Defect formation energy, outward shift of the neighbours and maximum shift of a host atom of selected point defects in crystals that contain silicon

For 14 point defects in crystals that contain silicon we give the defect formation energy, outward shift of the neighbours and maximum shift of a host atom. All values were computed with PET-OMat-S using UPET.

| crystal | crystal structure | defect | defect formation energy (eV) | mean outward shift of neighbours (Å) | max. shift of a host atom (Å) |
|---|---|---|---|---|---|
| Cr6InSi | Pm-3 | Si-on-In antisite, cell of 32 atoms | -3.098 | -0.11 | 0.106 |
| ZrTiPd2Si4 | Pm | Zr-on-Pd antisite (7-fold site), cell of 32 atoms | -0.738 | 0.09 | 0.130 |
| Mg4SiGe | R-3m | Ge-on-Si antisite, +1.6% biaxial strain in the (0001) plane, cell of 24 atoms | -0.378 | 0.01 | 0.010 |
| Si3C | P3m1 | C-on-Si antisite (next to 1 C), cell of 36 atoms | 0.231 | -0.33 | 0.334 |
| MoSiGe | I4mm | Ge-on-Si antisite, cell of 27 atoms | 0.498 | 0.02 | 0.027 |
| SrAl2Si2 | P-3m1 | Si-on-Al antisite, cell of 30 atoms | 0.648 | -0.09 | 0.156 |
| SiGeSn2 | P3m1 | Sn vacancy (next to 4 Sn), cell of 31 atoms | 0.670 | -0.55 | 0.616 |
| Co2SiGe | P2_1 | Co vacancy (next to 6 Co, 3 Ge and 4 Si), cell of 31 atoms | 1.089 | -0.03 | 0.113 |
| Ti4Si3Ge | P2/m | Ti vacancy (site 2 of 2), cell of 31 atoms | 1.760 | -0.07 | 0.181 |
| Ti8Si7Ge | C2/m | Si vacancy (site 1 of 5), cell of 31 atoms | 1.936 | -0.01 | 0.136 |
| VSi2 | P6_422 | V vacancy, cell of 26 atoms | 2.037 | -0.03 | 0.105 |
| Si6GeC5 | Cm | C-on-Si antisite (site 3 of 6), cell of 36 atoms | 3.140 | -0.24 | 0.249 |
| Si5Ge3 | Pm | Si vacancy (site 4 of 5), cell of 31 atoms | 3.270 | -0.23 | 0.469 |
| Si2N2O | Cmc2_1 | N vacancy, cell of 29 atoms | 5.154 | -0.07 | 0.230 |

On the whole, the maximum shift of a host atom is smaller where the outward shift of the neighbours is larger. The Zr-on-Pd antisite in ZrTiPd2Si4 and the V vacancy in VSi2 go against this: the Zr-on-Pd antisite in ZrTiPd2Si4 has the larger outward shift of the neighbours (0.09 Å against -0.03 Å), yet its maximum shift of a host atom is larger (0.130 Å against 0.105 Å). For the 3 crystals that contain titanium, the mean outward shift of the neighbours is 0.00 Å. The remaining crystals give -0.15 Å. At 0.09 Å, the outward shift of the neighbours of the Zr-on-Pd antisite in ZrTiPd2Si4 is the largest in the table. That of the Sn vacancy in SiGeSn2, -0.55 Å, is the smallest. The defects carry no charge, and the atoms added or removed are exchanged with the pure elements.